# Table of volume per atom, density, maximum zone-centre phonon frequency without LO shift and formation energy for crystals of space group P3m1

Here are the volume per atom, density, maximum zone-centre phonon frequency without LO shift and formation energy of 8 crystals of space group P3m1, as obtained from PET-OMat-S calculations with UPET.

```
crystal     volume per atom (Å³)  density (g/cm³)  max. phonon at Γ, no LO shift (cm⁻¹)  formation energy (eV/atom)
CuAgAu3Sn3                  22.0             10.6                                   204                       -0.10
FeCu2Se2S                   18.6              5.6                                   297                       -0.11
GaIn2Sb2P                   30.9              5.1                                   288                       -0.12
Li18Ga5Si3                  15.8              2.3                                   433                       -0.25
Ni5Pt3Si4                   12.8             10.7                                   374                       -0.51
Al4GaInN6                   11.7              4.5                                   821                       -0.99
Hf2CrCN2                    11.0             11.3                                   631                       -1.15
Y3Sc2GaN6                   12.8              5.5                                   594                       -1.49
```

The maximum zone-centre phonon frequency without LO shift and the volume per atom tend to move in opposite directions in this table. The trend breaks for GaIn2Sb2P and CuAgAu3Sn3. Although GaIn2Sb2P has the higher maximum zone-centre phonon frequency without LO shift of the two (288 cm⁻¹ and 204 cm⁻¹), its volume per atom is larger, at 30.9 Å³ against 22.0 Å³. Of these crystals, 3 contain nitrogen. Their mean volume per atom is 11.8 Å³, while the others have a mean of 20.0 Å³.